# Mean nearest-neighbour distance and transverse speed of sound of crystals that contain indium

The table below lists the mean nearest-neighbour distance and transverse speed of sound of 11 crystals that contain indium, all calculated with MACE-MPA-0 in MACE.

| crystal | structure | mean nearest-neighbour distance (Å) | transverse speed of sound (km/s) |
|---|---|---|---|
| In6Sb5As | Cm | 2.8023 | 1.788 |
| Mn2In8NiCu | P422 | 2.7816 | 1.787 |
| InCuAu2Sn4 | P2/m | 2.7806 | 1.119 |
| MgIn2SbP | P6_3mc | 2.7740 | 1.703 |
| AlGaIn2Sb4 | P-42m | 2.7361 | 2.008 |
| Sc2AlInSe6 | R3 | 2.6085 | 2.169 |
| InNi6Sn | P-6m2 | 2.5559 | 2.595 |
| Sc3AlInN5 | R3m | 2.2176 | 4.809 |
| Sc2GaInO6 | R-3 | 2.0442 | 3.640 |
| Ga3In5N8 | P-4 | 2.0431 | 3.010 |
| AlInAg2O4 | P-31m | 2.0317 | 2.833 |

Crystals with a larger mean nearest-neighbour distance tend to have a lower transverse speed of sound, though this is not a strict rule. The tendency does not hold for Sc3AlInN5 and AlInAg2O4. The mean nearest-neighbour distance of Sc3AlInN5 is larger, 2.2176 Å compared with 2.0317 Å, but its transverse speed of sound, 4.809 km/s, is higher than that of AlInAg2O4, 2.833 km/s. The mean nearest-neighbour distance spans the range from 2.0317 Å for AlInAg2O4 to 2.8023 Å for In6Sb5As.